For 7 copper-doped crystals that contain oxygen the maximum atomic spin moment, distance to the site's neighbours, change in volume per atom and maximum gap near the Fermi level were computed with LDA, using VASP, and the results are listed below.

```
crystal    crystal structure                      defect  max. spin moment of an atom (μB)  mean distance to neighbours (Å)  change in volume (%)  max. gap near the Fermi level (eV)
Mg2SiGeO6                 R3  Cu-doped, cell of 40 atoms                              0.61                           2.0893                 0.068                                3.28
MgO                 P4_2/mnm  Cu-doped, cell of 32 atoms                              0.59                           1.9625                −0.104                                1.98
MgZn2O3                   Cm  Cu-doped, cell of 36 atoms                              0.56                           1.9576                −0.190                                0.80
Mg2Zn3O5                  Cm  Cu-doped, cell of 30 atoms                              0.55                           1.9567                −0.193                                0.97
MgZnO2                   R3m  Cu-doped, cell of 32 atoms                              0.55                           1.9581                −0.212                                0.81
Mg3Zn2O5                C2/m  Cu-doped, cell of 30 atoms                              0.57                           2.1064                −0.281                                1.86
ZnCdSn2O6                 R3  Cu-doped, cell of 40 atoms                              0.60                           2.1597                −1.584                                0.44
```

If you compare maximum gaps near the Fermi level and changes in volume per atom, the crystals with the larger maximum gaps near the Fermi level mostly also have the larger changes in volume per atom. Cu-doped Mg3Zn2O5 goes against this. Its maximum gap near the Fermi level is larger than that of Cu-doped MgZn2O3 (1.86 eV against 0.80 eV), yet its change in volume per atom is smaller (−0.281 % against −0.190 %). Cu-doped Mg2SiGeO6 has the largest change in volume per atom, at 0.068 %, while Cu-doped ZnCdSn2O6 has the smallest, at −1.584 %.